Gathered in the table are 12 crystals of space group R-3m, together with their c-axis thermal expansion coefficient at 300 K, transverse speed of sound and bulk modulus as calculated with UPET using PET-OMAD-S.

```
crystal,c-axis thermal expansion coefficient at 300 K (×10⁻⁶/K),transverse speed of sound (km/s),bulk modulus (GPa)
YTlSe2,50.66,1.856,42
NaBiS2,34.79,2.224,42
LiBiSe2,33.16,1.823,38
RbScS2,20.85,3.046,51
KBiS2,19.59,2.236,40
Ni3Pb2Se2,17.13,1.584,62
KScO2,14.62,4.221,102
NaTiS2,11.83,3.494,64
LuTlS2,10.74,1.538,50
TiTaC2,7.04,4.028,261
BaHgO2,1.03,1.406,50
ZrHfN2,0.98,3.656,253
```

On the whole, the c-axis thermal expansion coefficient at 300 K and the bulk modulus move in opposite directions: where the c-axis thermal expansion coefficient at 300 K is larger, the bulk modulus is usually lower. A counterexample is provided by KScO2, whose c-axis thermal expansion coefficient at 300 K is larger than that of BaHgO2 (14.62 ×10⁻⁶/K against 1.03 ×10⁻⁶/K) while its bulk modulus is higher (102 GPa against 50 GPa).

A similar exception appears for Ni3Pb2Se2 and LuTlS2. Here Ni3Pb2Se2 shows the larger c-axis thermal expansion coefficient at 300 K (17.13 ×10⁻⁶/K versus 10.74 ×10⁻⁶/K), and yet the bulk modulus of Ni3Pb2Se2, 62 GPa, is higher than the 50 GPa obtained for LuTlS2. LiBiSe2 has the lowest bulk modulus in the table, 38 GPa, whereas that of TiTaC2, 261 GPa, is the highest.